Results for crystals that contain oxygen, mean nearest-neighbour distance, refractive index and formation energy

Below are the mean nearest-neighbour distance, refractive index and formation energy for 9 crystals that contain oxygen, calculated with PBEsol as implemented in the unnamed code. The mean atomic mass does not depend on the calculations at all, as it is fixed by the formula.

| crystal | mean atomic mass (u) | mean nearest-neighbour distance (Å) | long-wavelength refractive index | formation energy (eV/atom) |
|---|---|---|---|---|
| CaAg2O2 (I4_1/amd) | 58 | 2.1049 | 2.59 | -1.156 |
| GeO2 (P3_121) | 35 | 1.7535 | 1.79 | -1.661 |
| SiCO4 (P-6m2) | 17 | 1.4234 | 1.53 | -1.714 |
| LiSbO3 (R-3) | 35 | 2.0017 | 1.91 | -1.717 |
| ZrGeO4 (I4_1/amd) | 38 | 1.8137 | 2.13 | -2.616 |
| SiO2 (P6_522) | 20 | 1.6099 | 1.42 | -2.843 |
| Ba2TiSiO6 (Fm-3m) | 45 | 2.0470 | 2.37 | -3.002 |
| CaTiO3 (P4mm) | 27 | 1.9670 | 2.33 | -3.199 |
| ZrHfO4 (P-4m2) | 56 | 2.0675 | 2.32 | -3.509 |

Crystals with a higher refractive index tend to have a larger mean nearest-neighbour distance as well, though the trend is not strict. The trend breaks for SiCO4 relative to SiO2, where a higher refractive index (1.53 rather than 1.42) comes with a mean nearest-neighbour distance that is smaller, namely 1.4234 Å rather than 1.6099 Å.